Calculated minimum direct gaps of crystals that contain aluminium

The table holds calculated minimum direct gaps of 10 crystals that contain aluminium. Method: r2SCAN. Program: VASP. The crystal structures were relaxed beforehand with PBE, a different method. Unlike the other values, the mean atomic mass is fixed by the formula.

| crystal | structure | mean atomic mass (u) | minimum direct gap (eV) |
|---|---|---|---|
| AlInSbAs | Pmm2 | 85 | 0.409 |
| AlGa2SbAs2 | Cm | 73 | 0.748 |
| AlGaSbP | Pmm2 | 62 | 0.655 |
| AlInAsP | Pmm2 | 62 | 1.380 |
| Al3SbAs2 | I-4m2 | 59 | 1.542 |
| AlGa2SbP2 | Cm | 58 | 1.202 |
| InAlN2 | I-42d | 42 | 1.721 |
| AlGaCu2O4 | C2/m | 36 | 1.715 |
| Al4GaP5 | I-4m2 | 33 | 2.024 |
| GaAlN2 | P4/mmm | 31 | 2.602 |

Crystals with a higher mean atomic mass mostly have a smaller minimum direct gap. AlGa2SbAs2 does not follow this. Its mean atomic mass is higher than that of AlGaSbP, 73 u against 62 u. Yet its minimum direct gap is larger: 0.748 eV against 0.655 eV. GaAlN2 has the largest minimum direct gap in the table, 2.602 eV. The smallest minimum direct gap belongs to AlInSbAs, with 0.409 eV. 5 crystals contain antimony. Their mean minimum direct gap is 0.911 eV. For the others it is 1.888 eV.